For 6 films with (11-20) faces I give here the band gap and electron affinity. The values come from my own calculations with HSE06, run in VASP. The structures used here had been relaxed beforehand with r2SCAN, not with the method of the calculations themselves.

```
crystal           crystal structure    film  band gap (eV)  electron affinity (eV)
ZnCdO2(11-20)                   R3m   3.4 Å           2.92                   3.445
Al3Ga2Sb5(11-20)                R3m   8.7 Å           1.31                   3.828
RbSrCO3F(11-20)               P-6m2   5.3 Å           4.96                   1.420
B5SbAs4(11-20)                  R3m   6.9 Å           1.12                   4.456
ScGaN2(11-20)                  P3m1  10.1 Å           2.93                   2.027
ZnHgTeSe(11-20)                P3m1   4.3 Å           2.88                   3.232
```

The electron affinity ranges from 1.420 eV for RbSrCO3F(11-20) to 4.456 eV for B5SbAs4(11-20). On the whole, the electron affinity is smaller where the band gap is larger.

ZnCdO2(11-20) has a larger band gap than ZnHgTeSe(11-20) (2.92 eV against 2.88 eV), yet its electron affinity is larger: 3.445 eV against 3.232 eV. The band gap hardly differs between ZnCdO2(11-20) (2.92 eV) and ScGaN2(11-20) (2.93 eV), yet the electron affinity does: 3.445 eV against 2.027 eV.